# Results for crystals of space group P-4m2: maximum zone-centre phonon frequency without LO shift, minimum optical phonon frequency and formation energy

Below are maximum zone-centre phonon frequency without LO shift, minimum optical phonon frequency and formation energy of 19 crystals of space group P-4m2, all computed with MACE-MPA-0 using MACE.

```
crystal      max. phonon at Γ, no LO shift (cm⁻¹)  min. optical phonon at Γ (cm⁻¹)  formation energy (eV/atom)
Fe2CuAuSb2                                    182                               61                        0.19
In2AsN                                        384                               68                        0.06
In2PN                                         403                               78                        0.03
MnCo4Ni3                                      242                              139                        0.00
Mn2Co3Pt3                                     235                               88                       −0.20
Al2Ga2Sb3P                                    312                               57                       −0.20
Ca2MgGe2Pb                                    228                               40                       −0.25
RbVCuN2                                       480                               37                       −0.26
Zr2Mn3Fe3N2                                   428                               99                       −0.32
NiPd2RuGe2                                    259                               73                       −0.34
Ba2PbP2                                       199                               33                       −0.60
Li2MnCoP2                                     357                              177                       −0.69
Sc2AlInN4                                     658                               97                       −1.12
NbBiO4                                        589                             −149                       −2.01
ZrTa2SiO8                                     656                             −183                       −2.67
Zr2NbSiO8                                     713                             −179                       −2.83
ZrTi2NbO8                                     643                             −120                       −3.02
YNbO4                                         630                             −183                       −3.04
HfTaO4                                        622                              −81                       −3.12
```

With 0.19 eV/atom, Fe2CuAuSb2 tops the table in formation energy. At the bottom is HfTaO4, with −3.12 eV/atom. Where the formation energy is higher, the maximum zone-centre phonon frequency without LO shift is usually lower. This does not hold for In2PN and Ba2PbP2. Although In2PN has the higher formation energy (0.03 eV/atom against −0.60 eV/atom), its maximum zone-centre phonon frequency without LO shift of 403 cm⁻¹ is higher than the 199 cm⁻¹ of Ba2PbP2. Negative frequencies in the table denote imaginary modes, so the structure is not stable in this form. Such calculations do not establish that each crystal can be made, and some of them exist only on paper.